### Exercise: net spin moments per atom for crystals that contain tin

The net spin moments per atom of 8 crystals that contain tin were calculated with WC. The program was FLEUR. The results are in the table. All structures were first relaxed. This was done with PBE. The mean atomic mass needs no calculation of the crystal. The formula is enough.

| crystal | net moment per atom (μB) | mean atomic mass (u) |
|---|---|---|
| ZnFe6Sn (P2/m) | 1.8 | 64.89 |
| Cr3Fe3Sn2 (P-6m2) | 0.9 | 70.12 |
| Fe7Sn4 (P-6m2) | 1.4 | 78.70 |
| YMn6Sn6 (P6/mmm) | 1.0 | 86.98 |
| LaFe3Sn2 (P6/mmm) | 1.0 | 90.64 |
| HfMn6Sn6 (P6/mmm) | 1.0 | 93.88 |
| Ce3Sn (Cu3Au type) | 0.6 | 134.77 |
| InCoAu2Sn (P3m1) | 0.3 | 137.28 |

The net spin moment per atom ranges from 0.3 μB for InCoAu2Sn to 1.8 μB for ZnFe6Sn. As a rule, the mean atomic mass is lower in the crystals whose net spin moment per atom is larger. The rule is not strict. Not every pair follows the trend. Take YMn6Sn6 and Cr3Fe3Sn2, with a net spin moment per atom of 1.0 μB and 0.9 μB. The mean atomic mass values are 86.98 u and 70.12 u. So the mean atomic mass of YMn6Sn6 is higher, against the trend. The mean net spin moment per atom is 1.3 μB for the 4 crystals that contain iron. For the others it is 0.7 μB.